Calculations with GAM, carried out in VASP, yielded the gap between filled and empty levels and distance to the site's neighbours of the 7 point defects in crystals that contain oxygen shown in the table.

| crystal | crystal structure | defect | gap between filled and empty levels (eV) | mean distance to neighbours (Å) |
|---|---|---|---|---|
| MgO | rock salt | Cr-doped, cell of 54 atoms | 0.414 | 2.185 |
| SrTiO3 | I4/mcm | Te-doped, cell of 40 atoms | 0.305 | 2.117 |
| LaTaO4 | Cmc2_1 | Sn-doped, cell of 24 atoms | 0.223 | 2.081 |
| LiNbO3 | R3c | Cr-doped, cell of 40 atoms | 0.040 | 1.996 |
| LaVO4 | P2_1/c | Hf-doped, cell of 24 atoms | 0.381 | 1.980 |
| TiSi2GeO8 | Pm | Al-doped, cell of 48 atoms | 0.000 | 1.909 |
| Ba3Nb2O8 | R-3m | Ta-doped, cell of 26 atoms | 4.567 | 1.853 |

The gap between filled and empty levels shows no clear dependence on the distance to the site's neighbours among these crystals. With 2.185 Å, the distance to the site's neighbours of Cr-doped MgO is the largest in the table. That of Ta-doped Ba3Nb2O8, 1.853 Å, is the smallest.